### Films with (100) faces: density of states near the Fermi level, work function, surface energy and mean nearest-neighbour distance

Table contents: density of states near the Fermi level, work function, surface energy and mean nearest-neighbour distance of 7 films with (100) faces, from PBE calculations performed with VASP.

```
crystal       crystal structure    film  DOS within 0.2 eV of the Fermi level (states/eV per atom)  work function (eV)  surface energy (J/m²)  mean nearest-neighbour distance (Å)
Ti6CN5(100)                C2/m   4.5 Å                                                       0.41                 3.2                    2.7                                 2.07
Mg4ZnPd(100)               C2/m  15.2 Å                                                       0.31                 3.2                    0.7                                 2.77
HfTiC(100)                 Cmmm  10.6 Å                                                       0.82                 3.4                    2.2                                 2.16
YPt2Si2(100)             P4/nmm   4.2 Å                                                       0.57                 4.3                    1.3                                 2.49
ZrNiP2(100)              P4/nmm   5.4 Å                                                       0.67                 4.3                    1.6                                 2.38
CuAg2Sn(100)             Pmn2_1   7.1 Å                                                       0.32                 4.4                    0.6                                 2.84
NbW3C4(100)                Imm2   7.4 Å                                                       0.57                 4.4                    3.3                                 2.12
```

The surface energy ranges from 0.6 J/m² for CuAg2Sn(100) to 3.3 J/m² for NbW3C4(100). The data show a general trend of mean nearest-neighbour distance falling with increasing surface energy. Compared with Ti6CN5(100), NbW3C4(100) has a higher surface energy (3.3 J/m² against 2.7 J/m²), while its mean nearest-neighbour distance is larger (2.12 Å against 2.07 Å). For the subset of 3 crystals that contain carbon, the mean surface energy is 2.7 J/m². For the remaining crystals it is 1.1 J/m².